For 17 crystals of space group Pm-3m, the density, bulk modulus, longitudinal speed of sound and formation energy were calculated with PBE, using GPAW, and are collected in the table.

```
crystal   density (g/cm³)  bulk modulus (GPa)  longitudinal speed of sound (km/s)  formation energy (eV/atom)
Sc3GaSi              3.15               59.29                                 6.0                       −0.18
K4I3Cl               2.76               11.76                                 2.7                       −1.68
Cu4Br3Cl             5.71               52.58                                 3.4                       −0.17
Mg8SiSn3             3.21               43.81                                 5.0                       −0.17
ScAl3N4              4.02              230.66                                10.9                       −1.21
Ba3PbTe4             5.54               29.82                                 3.1                       −1.41
CeB6                 4.88              171.80                                 8.2                       −0.52
SrB6                 3.42              147.71                                 9.3                       −0.45
Mg3ZnO4              4.30              156.09                                 8.3                       −2.34
Ba4TeSe3             4.85               33.34                                 3.5                       −1.97
Sc3GaGe              3.65               57.81                                 5.4                       −0.18
Na4BrF3              2.69               30.84                                 4.6                       −2.25
Sc3GaC               4.01              101.97                                 7.4                       −0.71
ScPb3Se4             7.31               51.20                                 3.3                       −0.68
Ba4Se3S              4.68               36.98                                 3.8                       −2.06
SrPb3Te4             7.03               37.12                                 3.0                       −0.73
Ge4TeS3              4.84               58.20                                 4.9                       −0.10
```

At the top of the range in longitudinal speed of sound stands ScAl3N4 with 10.9 km/s. At the bottom stands K4I3Cl with 2.7 km/s. Crystals with a higher bulk modulus mostly have a higher longitudinal speed of sound as well. An exception is seen for ScPb3Se4 and Na4BrF3: ScPb3Se4 has the higher bulk modulus of the two (51.20 GPa against 30.84 GPa), yet its longitudinal speed of sound is lower (3.3 km/s against 4.6 km/s). A second departure is seen between Cu4Br3Cl and Mg8SiSn3. The bulk modulus is higher for Cu4Br3Cl (52.58 GPa) than for Mg8SiSn3 (43.81 GPa), whereas the longitudinal speed of sound is lower for Cu4Br3Cl (3.4 km/s) than for Mg8SiSn3 (5.0 km/s). The longitudinal speed of sound decreases steadily down the group in the series Sc3GaC 7.4 km/s, Sc3GaSi 6.0 km/s, Sc3GaGe 5.4 km/s, in which only one element is varied. Among the listed crystals, 3 contain lead. Their mean longitudinal speed of sound is 3.1 km/s, compared with 6.0 km/s for the rest. Measured volumes are usually slightly smaller than those from PBE, which leaves the densities slightly too low.